Each row is one of 16 crystals of space group Imm2. The columns give minimum optical phonon frequency and shear modulus. Every value was calculated with PET-OMat-S, using UPET.

```
crystal     min. optical phonon at Γ (cm⁻¹)  shear modulus (GPa)
MgHg2Te2Se                             19.3                   14
Cd5Se4S                                34.1                   16
Mg5TeSe3S                              43.0                   15
MgCd2Se2S                              44.0                   16
GaIn4P5                                55.9                   34
Ga3SbAsP                               59.8                   35
SiGe8C                                 62.1                   49
Al4GaAs5                               68.5                   40
Al3As2P                                95.0                   42
Ta2GeTe                                98.5                   66
Al2GaP3                               114.3                   48
NbNiPt                                129.5                   85
B3SbAsP                               139.5                  105
Nb3CrN4                               174.3                  181
AlNiCu                                176.6                   44
TiTaN2                                248.0                  202
```

The shear modulus spans from 14 GPa for MgHg2Te2Se to 202 GPa for TiTaN2. The trend is positive. A higher minimum optical phonon frequency usually comes with a higher shear modulus. AlNiCu goes against this trend. Its minimum optical phonon frequency is higher than that of Ta2GeTe, 176.6 cm⁻¹ against 98.5 cm⁻¹. Yet its shear modulus is lower, 44 GPa against 66 GPa. The 4 crystals that contain selenium have a mean shear modulus of 15 GPa. The others average 78 GPa. Nb3CrN4 and AlNiCu have nearly the same minimum optical phonon frequency: 174.3 cm⁻¹ and 176.6 cm⁻¹. Their shear moduli differ clearly: 181 GPa and 44 GPa.